The table below lists the ionisation energy, electron affinity and minimum direct gap of 6 sheets that contain tellurium, all calculated with PBE+D3 in VASP 6.6.1. The atomic positions and cell shapes are relaxed beforehand with PBE+D3(BJ).

| crystal | form | ionisation energy (eV) | electron affinity (eV) | minimum direct gap (eV) |
|---|---|---|---|---|
| BiSbTe3 | 3 layers | 4.732 | 4.394 | 0.339 |
| Bi2Te2Se | parallel, Te over Bi | 5.116 | 4.497 | 0.691 |
| InTe | turned 180°, Te over Te | 5.184 | 3.925 | 1.300 |
| Bi2Te3 | 3 layers | 4.918 | 4.457 | 0.461 |
| Sb2Te3 | 2 layers | 4.632 | 4.236 | 0.413 |
| GaTe | single layer | 5.320 | 3.796 | 1.936 |

Where the ionisation energy is higher, the minimum direct gap tends to be larger too. The trend does not hold for BiSbTe3 and Sb2Te3. The ionisation energy of BiSbTe3 (4.732 eV) exceeds that of Sb2Te3 (4.632 eV), while the minimum direct gap of BiSbTe3 (0.339 eV) is smaller than the 0.413 eV of Sb2Te3. Split the table in two: 3 crystals contain bismuth and average a minimum direct gap of 0.497 eV, and the remaining ones average 1.216 eV.